Table of mean nearest-neighbour distance, minimum direct gap and effective hole mass for crystals that contain tellurium

The table lists the mean nearest-neighbour distance, minimum direct gap and effective hole mass of 15 crystals that contain tellurium. All values come from calculations with LDA in VASP 6.6.1.

```json
[
  {"crystal": "SiTe2O6", "structure": "P2_1/c", "mean nearest-neighbour distance (Å)": 1.8040, "minimum direct gap (eV)": 3.63, "hole mass (mₑ)": 1.57},
  {"crystal": "MgTe", "structure": "zinc blende", "mean nearest-neighbour distance (Å)": 2.7636, "minimum direct gap (eV)": 2.39, "hole mass (mₑ)": 0.40},
  {"crystal": "Mg6Te4SeS", "structure": "P3", "mean nearest-neighbour distance (Å)": 2.5866, "minimum direct gap (eV)": 1.92, "hole mass (mₑ)": 0.47},
  {"crystal": "GeTeO4", "structure": "Cmmm", "mean nearest-neighbour distance (Å)": 1.9436, "minimum direct gap (eV)": 1.69, "hole mass (mₑ)": 0.55},
  {"crystal": "Na2TeH2O", "structure": "Pm", "mean nearest-neighbour distance (Å)": 1.6373, "minimum direct gap (eV)": 1.61, "hole mass (mₑ)": 0.66},
  {"crystal": "Th2TeN2", "structure": "I4/mmm", "mean nearest-neighbour distance (Å)": 2.5620, "minimum direct gap (eV)": 1.46, "hole mass (mₑ)": 0.34},
  {"crystal": "Al4TeSe2S", "structure": "R3m", "mean nearest-neighbour distance (Å)": 2.4590, "minimum direct gap (eV)": 1.24, "hole mass (mₑ)": 0.30},
  {"crystal": "CdPbTeSe", "structure": "P3m1", "mean nearest-neighbour distance (Å)": 2.7655, "minimum direct gap (eV)": 1.01, "hole mass (mₑ)": 0.35},
  {"crystal": "Mg3Cd4HgTe8", "structure": "Pm", "mean nearest-neighbour distance (Å)": 2.7691, "minimum direct gap (eV)": 0.82, "hole mass (mₑ)": 0.21},
  {"crystal": "K2Zn3TeN2", "structure": "P6/mmm", "mean nearest-neighbour distance (Å)": 2.2877, "minimum direct gap (eV)": 0.78, "hole mass (mₑ)": 0.54},
  {"crystal": "Rb2Zn3TeN2", "structure": "P6/mmm", "mean nearest-neighbour distance (Å)": 2.3370, "minimum direct gap (eV)": 0.76, "hole mass (mₑ)": 0.58},
  {"crystal": "In2TeN", "structure": "Ama2", "mean nearest-neighbour distance (Å)": 2.4396, "minimum direct gap (eV)": 0.57, "hole mass (mₑ)": 0.62},
  {"crystal": "Ga4TeSe2S", "structure": "R3m", "mean nearest-neighbour distance (Å)": 2.4320, "minimum direct gap (eV)": 0.56, "hole mass (mₑ)": 0.33},
  {"crystal": "Ga4TeSe2S", "structure": "P3m1", "mean nearest-neighbour distance (Å)": 2.4325, "minimum direct gap (eV)": 0.53, "hole mass (mₑ)": 0.26},
  {"crystal": "Sb2TeSeS", "structure": "R3m", "mean nearest-neighbour distance (Å)": 2.8101, "minimum direct gap (eV)": 0.33, "hole mass (mₑ)": 0.13}
]
```

The table shows a tendency for the mean nearest-neighbour distance to be smaller when the effective hole mass is larger. Against the trend, the mean nearest-neighbour distance of MgTe is larger than that of Ga4TeSe2S (P3m1), 2.7636 Å against 2.4325 Å, although its effective hole mass is larger, 0.40 mₑ against 0.26 mₑ. Of all entries, SiTe2O6 has the largest effective hole mass (1.57 mₑ) and Sb2TeSeS the smallest effective hole mass (0.13 mₑ).